## A table of mean nearest-neighbour distance, ionisation energy and maximum atomic spin moment for films that contain oxygen

In the following table, 10 films that contain oxygen are compared by their mean nearest-neighbour distance, ionisation energy and maximum atomic spin moment, each value calculated with PBEsol in Quantum ESPRESSO 7.5.

| crystal | crystal structure | film | mean nearest-neighbour distance (Å) | ionisation energy (eV) | max. spin moment of an atom (μB) |
|---|---|---|---|---|---|
| TaCrO4(010) | Cmmm | 6.6 Å | 1.917 | 5.0 | 2.268 |
| VSnO4(100) | Cmmm | 6.5 Å | 1.880 | 6.5 | 0.731 |
| VCrO4(110) | Cmcm | 13.8 Å | 1.736 | 4.9 | 2.107 |
| YMnO3(100) | Pnma | 8.4 Å | 1.962 | 4.2 | 3.055 |
| Li2MnO2(0001) | P-3m1 | 10.5 Å | 1.993 | 1.7 | 4.129 |
| NiWO4(001) | P2/c | 4.9 Å | 1.808 | 6.5 | 1.458 |
| TiNbO4(010) | Pnc2 | 9.3 Å | 1.864 | 4.6 | 0.001 |
| CaMnO3(100) | Pnma | 5.3 Å | 1.883 | 5.1 | 2.179 |
| YCrO3(100) | Pnma | 11.0 Å | 1.985 | 3.9 | 2.213 |
| Li2FeCoO4(010) | C2/m | 5.6 Å | 1.901 | 4.7 | 3.261 |

At one end of the range lies Li2MnO2(0001), with a maximum atomic spin moment of 4.129 μB. At the other lies TiNbO4(010), with 0.001 μB. On the whole, a larger maximum atomic spin moment goes with a larger mean nearest-neighbour distance in this table. Li2FeCoO4(010) and YCrO3(100) run against this tendency: the maximum atomic spin moment of Li2FeCoO4(010) is larger (3.261 μB against 2.213 μB), yet its mean nearest-neighbour distance is smaller (1.901 Å against 1.985 Å). Averaged over the 3 crystals that contain manganese, the maximum atomic spin moment is 3.121 μB. For the remaining crystals the mean is 1.720 μB.